The table below lists 10 crystals of space group Cm with their density, volume per atom, density of states near the Fermi level and formation energy, all of them calculated with PBEsol in SIESTA 5.4.2.

```
crystal    density (g/cm³)  volume per atom (Å³)  DOS within 0.2 eV of the Fermi level (states/eV per atom)  formation energy (eV/atom)
Ta2W3CN4            15.721                  10.4                                                      0.347                       −0.92
Ta2Nb3CN4           10.895                  10.8                                                      0.323                       −1.33
Ta2V3CN4            10.162                   9.5                                                      0.456                       −1.29
CoCu4Ag              9.587                  12.2                                                      0.891                        0.22
BiSbTe2S             6.912                  29.7                                                      0.151                        0.01
Cd2CuGeO4            6.337                  13.9                                                      0.316                       −0.90
InSbTe2S             6.191                  28.1                                                      0.477                       −0.03
Ge3Sn2               5.404                  28.0                                                      0.046                        0.03
BaMg2Al2             2.960                  26.9                                                      0.527                       −0.12
CaMg2Al2             1.971                  24.0                                                      0.403                       −0.06
```

If you run down the column, BiSbTe2S has the largest volume per atom at 29.7 Å³, and Ta2V3CN4 has the smallest at 9.5 Å³. If you sort by volume per atom, the densities tend to drop as you go, so a larger volume per atom mostly goes with a lower density.

The tendency does not hold for every pair. BiSbTe2S has the larger volume per atom (29.7 Å³ against 24.0 Å³ for CaMg2Al2), yet its density of 6.912 g/cm³ is higher than that of CaMg2Al2, at 1.971 g/cm³. Although each atom in BiSbTe2S takes up more room than in CaMg2Al2, the mean atomic mass of BiSbTe2S is 124 u against 29 u, and that heavier mass is what makes BiSbTe2S the denser crystal.